We calculated the Young's modulus, longitudinal speed of sound and Poisson's ratio of 8 crystals that contain zirconium with r2SCAN+D3(BJ)-ATM, using the unnamed code. The results are summarized in the table.

| crystal | structure | Young's modulus (GPa) | longitudinal speed of sound (km/s) | Poisson's ratio |
|---|---|---|---|---|
| ZrSi3O8 | P2/m | 428.6 | 10.447 | 0.25 |
| Zr3TaC4 | Pm-3m | 471.9 | 7.893 | 0.20 |
| ZrTaC2 | P4/mmm | 507.4 | 7.414 | 0.21 |
| ZrTa3C4 | Pm-3m | 559.6 | 7.116 | 0.21 |
| ZrHf3N4 | Cmmm | 412.2 | 6.408 | 0.26 |
| ZrHfO4 | Cmmm | 269.0 | 7.032 | 0.30 |
| ZrHfO4 | Pmmn | 187.3 | 5.943 | 0.34 |
| ZrC | rock salt | 419.1 | 8.419 | 0.20 |

On the whole, the Young's modulus and the Poisson's ratio move in opposite directions: a higher Young's modulus mostly goes with a lower Poisson's ratio. For ZrTaC2 and ZrC, the relation is reversed. The Young's modulus of ZrTaC2 is higher (507.4 GPa against 419.1 GPa), but its Poisson's ratio is higher (0.21 against 0.20). The highest Young's modulus in the table belongs to ZrTa3C4, at 559.6 GPa, and the lowest to ZrHfO4 (Pmmn), at 187.3 GPa.